For 14 crystals that contain niobium, I calculated Fermi velocity and mean nearest-neighbour distance with AM05 in VASP 6.6.1, and the table collects them.

| crystal | structure | mean Fermi velocity (×10⁵ m/s) | mean nearest-neighbour distance (Å) |
|---|---|---|---|
| TaNbC2 | R-3m | 7.493 | 2.2168 |
| NbCo2Mo | Cmmm | 4.032 | 2.6186 |
| HfNbCN | P4/mmm | 8.054 | 2.2265 |
| NbW2Mo | P2/m | 7.811 | 2.7262 |
| TiNbAsC | P4/mmm | 5.530 | 2.3739 |
| NbMo | CsCl type | 8.649 | 2.7626 |
| TiNbCN | R3m | 6.335 | 2.1474 |
| NbN | wurtzite | 3.202 | 1.9840 |
| Nb2AsP | Imm2 | 3.182 | 2.5438 |
| TiTaNb2 | P4mm | 3.837 | 2.8187 |
| NbRu | CsCl type | 3.319 | 2.7133 |
| NbVBC | P3m1 | 5.336 | 1.9668 |
| NbNiSi | half-Heusler | 3.142 | 2.4324 |
| NbPtSi2 | Pmmm | 5.013 | 2.6474 |

The largest mean nearest-neighbour distance in the table belongs to TiTaNb2 at 2.8187 Å, and the smallest to NbVBC at 1.9668 Å. In this table, Fermi velocity and mean nearest-neighbour distance don't appear to be related in any clear way. With Fermi velocity values of 3.202 ×10⁵ m/s and 3.142 ×10⁵ m/s, NbN and NbNiSi are nearly matched, whereas their mean nearest-neighbour distance comes out at 1.9840 Å and 2.4324 Å.